Results for sheets that contain platinum: ionisation energy and minimum direct gap

For 6 sheets that contain platinum, the ionisation energy and minimum direct gap were calculated with HSE06@PBE in GPAW. The results are given in the following table. Prior to these calculations, all structures were relaxed with r2SCAN+D3(BJ).

```
crystal	form	ionisation energy (eV)	minimum direct gap (eV)
Pt2SnSe4S2	2 layers	6.3	1.97
HfPtS4	single layer	6.6	2.07
PtSnS4	single layer	6.7	2.58
HfPt2S6	single layer	6.8	2.50
PtSn2S6	single layer	6.9	2.79
PtO2	3 layers	8.0	3.53
```

Of the crystals in the table, PtO2 has the largest minimum direct gap, at 3.53 eV, and Pt2SnSe4S2 has the smallest, at 1.97 eV. The data indicate that minimum direct gap and ionisation energy tend to increase together. A larger minimum direct gap is mostly accompanied by a higher ionisation energy. This does not hold for PtSnS4 and HfPt2S6. The minimum direct gap is 2.58 eV for PtSnS4 and 2.50 eV for HfPt2S6, whereas the ionisation energy is 6.7 eV for PtSnS4 and 6.8 eV for HfPt2S6, so that the ionisation energy of PtSnS4 is lower.